### On the elastic constant C11 and volume per atom of crystals of space group R32

Calculations with PET-MAD-S 1.6 in UPET provide the elastic constant C11 and volume per atom of 15 crystals of space group R32, which are set out in the table below.

| crystal | C11 (GPa) | volume per atom (Å³) |
|---|---|---|
| Lu2Mg | 60 | 26.52 |
| AlInSe3 | 119 | 23.10 |
| GaInS3 | 138 | 20.17 |
| AlInS3 | 153 | 19.68 |
| Hf3W3Sb2 | 277 | 18.55 |
| InAu5 | 130 | 18.42 |
| Li5Sb | 29 | 18.24 |
| InAg5 | 119 | 18.06 |
| Si5Sn | 76 | 17.63 |
| InPd5 | 214 | 15.66 |
| NbRu11 | 416 | 13.87 |
| TaMo2N3 | 395 | 10.34 |
| Ta2VN3 | 610 | 10.17 |
| VMo2N3 | 462 | 9.59 |
| TaV2N3 | 610 | 9.38 |

A close match in volume per atom does not guarantee a similar elastic constant C11: Hf3W3Sb2 and Li5Sb, with 18.55 Å³ and 18.24 Å³, have an elastic constant C11 of 277 GPa and 29 GPa respectively. On the whole, crystals with a larger volume per atom tend to have a lower elastic constant C11, although the tendency is not without exceptions. The comparison between AlInS3 and Si5Sn does not fit this picture. The volume per atom of AlInS3 is 19.68 Å³, larger than the 17.63 Å³ of Si5Sn, but the elastic constant C11 of AlInS3 is higher, at 153 GPa compared with 76 GPa. Likewise, GaInS3 has a larger volume per atom than Li5Sb, with 20.17 Å³ as opposed to 18.24 Å³, but its elastic constant C11 is higher: 138 GPa for GaInS3 and 29 GPa for Li5Sb. Taken as a group, the 3 crystals that contain vanadium show a mean elastic constant C11 of 561 GPa, compared with 177 GPa for the others.